Using VASP with PBE, the maximum zone-centre phonon frequency without LO shift, density, volume per atom and minimum optical phonon frequency were calculated for 14 crystals of two elements, and the results are gathered in the table.

```
crystal   structure  max. phonon at Γ, no LO shift (cm⁻¹)  density (g/cm³)  volume per atom (Å³)  min. optical phonon at Γ (cm⁻¹)
MgH2           Pbcn                                  1457             1.46                  10.0                              178
Si5C           P31m                                   692             2.55                  16.5                              120
SiO2       fluorite                                   602             4.15                   8.0                              254
Si7Sn          Pmm2                                   488             2.97                  22.1                               81
Si5Ge3         Cmm2                                   472             3.45                  21.5                               89
SiGe           Fmmm                                   467             3.60                  23.2                              109
Si5Ge3        P-43m                                   454             3.46                  21.5                               99
MgTe         P6_422                                   286             4.14                  30.4                               27
Ge4Sn           R3m                                   256             5.16                  26.3                               35
NiSb      NiAs type                                   246             8.50                  17.6                              123
NbW            Cmme                                   220            13.52                  17.0                               97
ZrIr3    Cu3Au type                                   201            17.62                  15.7                              134
GaCu         P4/mmm                                   173             7.83                  14.1                              109
NaPb         P4/mmm                                   154             6.58                  29.1                              106
```

Broadly, crystals with a larger volume per atom tend to have a lower minimum optical phonon frequency. Not every crystal follows this pattern. Compare SiGe and NbW, whose volume per atom values are 23.2 Å³ and 17.0 Å³, respectively. Although the volume per atom of SiGe is larger, its minimum optical phonon frequency (109 cm⁻¹) is higher than that of NbW (97 cm⁻¹). Of all entries, MgTe shows the largest volume per atom, 30.4 Å³, and SiO2 the smallest, 8.0 Å³.